**Crystals of space group P2_1 and their calculated band gap on the k-point mesh and formation energy**

The table below gives the band gap on the k-point mesh and formation energy of 16 crystals of space group P2_1, as calculated with PBE+U in VASP 6.6.1. Gaps under 0.1 eV are given as zero.

| crystal | gap on the k-point mesh (eV) | formation energy (eV/atom) |
|---|---|---|
| Fe2BiSb2O7 | 1.55 | -1.57 |
| CsRbCr2F10 | 1.76 | -2.90 |
| Tl2NiAsO4 | 1.45 | -1.22 |
| FeI2O6 | 2.38 | -1.04 |
| V2CrO3F3 | 1.29 | -2.76 |
| TlNiOF3 | 0.37 | -1.81 |
| Ba2V2CrO9 | 1.01 | -2.68 |
| Ba2MnCuF9 | 0.41 | -3.24 |
| Eu2AlFeF9 | 2.37 | -3.69 |
| SrLaMn3O7 | 0.92 | -2.56 |
| CaLaV2O6 | 0.00 | -3.10 |
| RbMnPO4 | 3.28 | -2.60 |
| Ca2Al3NiO8 | 2.07 | -2.96 |
| MnCuP2O7 | 0.30 | -2.30 |
| BaGdFe4O7 | 1.82 | -2.23 |
| Sr2VAl3O8 | 2.23 | -3.24 |

Of the crystals in the table, FeI2O6 has the highest formation energy, at -1.04 eV/atom, and Eu2AlFeF9 the lowest, at -3.69 eV/atom. The values of the formation energy and those of the band gap on the k-point mesh vary independently of one another, as far as this table shows. Although the formation energy of SrLaMn3O7 (-2.56 eV/atom) is close to that of RbMnPO4 (-2.60 eV/atom), their band gaps on the k-point mesh differ markedly: 0.92 eV against 3.28 eV. The mean formation energy is -3.30 eV/atom for the 3 crystals that contain aluminium, as against -2.31 eV/atom for the rest of the table.